### Calculated maximum shift of a host atom and maximum atomic spin moment of cobalt vacancies

Table entries give the maximum shift of a host atom and maximum atomic spin moment for 19 cobalt vacancies. These values come from PBEsol calculations carried out in the unnamed plane-wave code.

| crystal | crystal structure | defect | max. shift of a host atom (Å) | max. spin moment of an atom (μB) |
|---|---|---|---|---|
| CrCoS2Br2 | – | Co vacancy, sheet, cell of 35 atoms | 0.34 | 2.5 |
| Li4Co3OF8 | Cm | Co vacancy (site 1 of 3), cell of 47 atoms | 0.28 | 2.6 |
| Al2Co3GeO8 | Imm2 | Co vacancy (4-fold site), cell of 27 atoms | 0.22 | 2.2 |
| CrCo3Si4 | R3 | Co vacancy, cell of 31 atoms | 0.15 | 0.7 |
| TiTa2NbCo8 | P3m1 | Co vacancy (site 3 of 4), cell of 35 atoms | 0.14 | 0.8 |
| TaCo4Ir | F-43m | Co vacancy, cell of 23 atoms | 0.13 | 1.4 |
| Fe2CoNiB2 | Fmm2 | Co vacancy, cell of 35 atoms | 0.12 | 1.8 |
| Co3RuSi4 | R3 | Co vacancy, cell of 31 atoms | 0.12 | 0.2 |
| Fe4Co3Pd | Im-3m | Co vacancy, cell of 31 atoms | 0.12 | 2.9 |
| YMnCo | Imma | Co vacancy, cell of 35 atoms | 0.11 | 2.3 |
| TiCoF6 | Fm-3m | Co vacancy, cell of 31 atoms | 0.11 | 2.9 |
| CoNi2RuGe4 | Pm | Co vacancy (site 2 of 2), cell of 31 atoms | 0.10 | 0.0 |
| Mn2Fe2Co | I4mm | Co vacancy, cell of 24 atoms | 0.10 | 2.5 |
| Th2Co17 | R-3m | Co vacancy (site 3 of 4), cell of 37 atoms | 0.09 | 1.6 |
| VAlCo2 | Heusler | Co vacancy, cell of 31 atoms | 0.09 | 1.0 |
| Mn2Co2N | Cmmm | Co vacancy, cell of 24 atoms | 0.09 | 2.2 |
| CoNiCu | P3m1 | Co vacancy, cell of 26 atoms | 0.05 | 1.7 |
| Co3Ir | P-6m2 | Co vacancy (next to 9 Co and 3 Ir), cell of 35 atoms | 0.04 | 1.8 |
| MnFeCoNi5 | P4/mmm | Co vacancy, cell of 31 atoms | 0.03 | 3.1 |

The maximum shift of a host atom ranges from 0.03 Å for the Co vacancy in MnFeCoNi5 to 0.34 Å for the Co vacancy in CrCoS2Br2. Knowing the maximum atomic spin moment of a crystal in this table says little about its maximum shift of a host atom.